The table lists the density of states near the Fermi level and Fermi velocity of 6 crystals of space group Cmcm, as calculated with rSCAN in GPAW. The geometries used here had been relaxed with PBEsol. No calculation is required for the mean atomic mass, which is determined by the formula.

```
crystal  DOS within 0.2 eV of the Fermi level (states/eV per atom)  mean atomic mass (u)  mean Fermi velocity (×10⁵ m/s)
CePt                                                         2.975                   168                            1.29
BaPb                                                         0.351                   172                            3.95
BaSn                                                         0.323                   128                            3.46
NiB                                                          0.262                    35                            5.22
BaGe                                                         0.259                   105                            3.44
BaSi                                                         0.252                    83                            3.25
```

Among the crystals listed, NiB has the highest Fermi velocity, at 5.22 ×10⁵ m/s, and CePt the lowest, at 1.29 ×10⁵ m/s. No systematic connection is found between the Fermi velocity and the mean atomic mass of the crystals listed. Along BaSi 3.25 ×10⁵ m/s, BaGe 3.44 ×10⁵ m/s, BaSn 3.46 ×10⁵ m/s, BaPb 3.95 ×10⁵ m/s, where only one element changes down a group of the periodic table, the Fermi velocity increases steadily.